Values of band gap, mean nearest-neighbour distance and formation energy in crystals of space group P4/nmm that contain fluorine

Below are calculated band gap, mean nearest-neighbour distance and formation energy for 15 crystals of space group P4/nmm that contain fluorine. The values come from PBE calculations run in VASP 6.6.1. No calculation is involved in the mean atomic mass. It is fixed by the formula.

| crystal | band gap (eV) | mean atomic mass (u) | mean nearest-neighbour distance (Å) | formation energy (eV/atom) |
|---|---|---|---|---|
| BaCdBiF | 0.187 | 119.43 | 2.89 | −1.72 |
| BaCdSbF | 0.307 | 97.62 | 2.83 | −1.82 |
| BaIF | 4.033 | 94.41 | 3.01 | −2.97 |
| BaZnSbF | 0.000 | 85.87 | 2.73 | −1.81 |
| BaNiSbF | 0.000 | 84.20 | 2.61 | −1.79 |
| BaFeSbF | 0.000 | 83.48 | 2.63 | −1.63 |
| BaBrF | 4.863 | 78.74 | 2.94 | −3.18 |
| BaZnAsF | 0.264 | 74.16 | 2.63 | −1.91 |
| SrAgSeF | 1.043 | 73.36 | 2.66 | −2.04 |
| BaZnPF | 0.440 | 63.17 | 2.58 | −1.91 |
| BaZnNF | 1.552 | 58.93 | 2.39 | −1.48 |
| CaAgOF | 0.330 | 45.74 | 2.42 | −1.95 |
| PIF4 | 1.829 | 38.98 | 1.84 | −1.83 |
| PBrF4 | 2.118 | 31.14 | 1.80 | −1.89 |
| PClF4 | 2.437 | 23.74 | 1.78 | −1.92 |

Where the band gap is larger, the formation energy is usually lower. BaZnNF has a larger band gap than BaZnAsF, 1.552 eV against 0.264 eV, but a higher formation energy, −1.48 eV/atom against −1.91 eV/atom. This runs against the trend.